### Point defects in crystals that contain tantalum: distance to the site's neighbours and change in volume per atom

For 12 point defects in crystals that contain tantalum I computed the distance to the site's neighbours and change in volume per atom with r2SCAN+D3(BJ) in the unnamed code, and the results are collected in the table below.

| crystal | crystal structure | defect | mean distance to neighbours (Å) | change in volume (%) |
|---|---|---|---|---|
| BaSrTa2O6 | P4/mmm | Cl-doped, cell of 40 atoms | 2.327 | 2.7 |
| K3Ta2NbO9 | P4/mmm | Cl-doped, cell of 60 atoms | 2.404 | 2.0 |
| Ba3SrTa2O9 | P6_3/m | S-doped, cell of 30 atoms | 2.659 | 1.8 |
| TaPt3Se4S4 | P3m1 | Te-doped, cell of 36 atoms | 2.832 | 1.5 |
| TaSe2 | P6_3/mmc | 25% Sb | 2.977 | 1.0 |
| Ta2O5 | Pmmn | 12.5% Sn | 2.045 | 0.9 |
| Ta2WMoS8 | Cm | Cl-doped, cell of 24 atoms | 2.508 | -0.1 |
| TaAl4Ir5 | P4/mmm | Ti-doped, cell of 40 atoms | 2.836 | -0.2 |
| LiTaO3 | R3c | Ag-doped, cell of 70 atoms | 2.007 | -0.3 |
| Ta2Si | I4/mcm | Ti-doped, cell of 24 atoms | 2.993 | -0.3 |
| Ta2Se3S | P3m1 | As-doped, cell of 24 atoms | 2.581 | -0.8 |
| TaS2 | P6_3/mmc | P-doped, cell of 24 atoms | 2.453 | -0.8 |

Of all the entries, Ti-doped Ta2Si shows the largest distance to the site's neighbours (2.993 Å) and Ag-doped LiTaO3 the smallest (2.007 Å). There is no obvious connection between the distance to the site's neighbours and the change in volume per atom across these crystals. Te-doped TaPt3Se4S4 and Ti-doped TaAl4Ir5 have nearly the same distance to the site's neighbours (2.832 Å and 2.836 Å), yet their change in volume per atom differs clearly, at 1.5 % and -0.2 %.